Each row gives lattice parameter c and elastic constant C13 for one of 9 crystals of space group P-42m that contain nitrogen. The numbers were calculated with PBE, using VASP 6.6.1.

| crystal | c (Å) | C13 (GPa) |
|---|---|---|
| Y2GaInN4 | 4.9617 | 102.3 |
| Sc2GaInN4 | 4.8020 | 116.0 |
| ScAlIn2N4 | 4.7757 | 118.4 |
| AlGaIn2N4 | 4.8011 | 119.7 |
| YAl2InN4 | 4.9049 | 121.4 |
| ScAl2InN4 | 4.7842 | 130.1 |
| Al2GaInN4 | 4.5929 | 131.1 |
| ScAlGa2N4 | 4.5584 | 132.2 |
| GaInB2N4 | 4.4745 | 151.0 |

Where the elastic constant C13 is higher, the lattice parameter c is usually smaller. The tendency does not hold for YAl2InN4 compared with ScAlIn2N4. YAl2InN4 has the higher elastic constant C13, 121.4 GPa against 118.4 GPa. Its lattice parameter c of 4.9049 Å is still larger than the 4.7757 Å of ScAlIn2N4. The elastic constant C13 ranges from 102.3 GPa for Y2GaInN4 to 151.0 GPa for GaInB2N4.